### Table of defect formation energy and maximum shift of a host atom: point defects in crystals that contain silicon

The table below gives the defect formation energy and maximum shift of a host atom of 9 point defects in crystals that contain silicon. All values were calculated with PBE in the unnamed plane-wave code.

| crystal | crystal structure | defect | defect formation energy (eV) | max. shift of a host atom (Å) |
|---|---|---|---|---|
| Si2GeC | Pmc2_1 | Ge-on-Si antisite (site 1 of 2), cell of 32 atoms | 0.67 | 0.08 |
| HfTi7Si8 | Pm | Ti vacancy (site 6 of 7), cell of 31 atoms | 3.29 | 0.13 |
| NiPdSi2 | Pmn2_1 | Si vacancy (site 2 of 2), cell of 31 atoms | 1.20 | 0.17 |
| VCoSi | half-Heusler | Co vacancy, cell of 23 atoms | 3.07 | 0.20 |
| Si5GeN8 | Pm | N vacancy (site 3 of 8), cell of 41 atoms | 5.14 | 0.22 |
| Ti2SiGe | C2/m | Ge vacancy, +2.4% biaxial strain in the (001) plane, cell of 35 atoms | 1.37 | 0.47 |
| SiGe | zinc blende | H interstitial, cell of 55 atoms | 1.49 | 0.47 |
| Si7Sn | Pmm2 | Sn vacancy, cell of 31 atoms | 3.02 | 0.64 |
| ZnHgSiSe4 | I-4 | Si-on-Se antisite, cell of 35 atoms | 2.11 | 0.93 |

The maximum shift of a host atom ranges from 0.08 Å for the Ge-on-Si antisite in Si2GeC to 0.93 Å for the Si-on-Se antisite in ZnHgSiSe4. In this table, the maximum shift of a host atom and the defect formation energy show no clear relation.

The defects are neutral, and their energies are for atoms exchanged with the pure elements.